Crystals that contain sodium, calculated minimum direct gap, density and mean nearest-neighbour distance

The table lists 10 crystals that contain sodium with their minimum direct gap, density and mean nearest-neighbour distance, calculated with BLYP in SIESTA. Mean atomic masses are taken from the formulas, not from the calculations.

```
crystal,structure,mean atomic mass (u),minimum direct gap (eV),density (g/cm³),mean nearest-neighbour distance (Å)
NaLaHf2O6,I-42m,61.5,3.749,7.304,2.2005
NaLiTa2O6,R32,48.8,2.834,6.817,2.0559
NaTaO3,cubic perovskite,50.4,2.974,6.511,2.1685
NaLaSn2O6,I-42m,49.5,0.965,5.817,2.2133
NaLaZr2O6,I-42m,44.0,3.524,5.120,2.2179
NaLiNb2O6,R3,31.2,3.068,4.253,1.9823
NaNbO3,cubic perovskite,32.8,2.312,4.213,2.1724
KNaTe,Pnma,63.2,1.929,2.877,3.3385
Na2SeO,P-6m2,35.2,0.181,2.844,2.4454
Na3P,P6_3/mmc,25.0,0.488,1.703,2.9205
```

The minimum direct gap ranges from 0.181 eV for Na2SeO to 3.749 eV for NaLaHf2O6. The minimum direct gap and the density tend to increase together. An exception is NaLaZr2O6: its minimum direct gap is larger than that of NaLiTa2O6 (3.524 eV against 2.834 eV), yet its density is lower (5.120 g/cm³ against 6.817 g/cm³).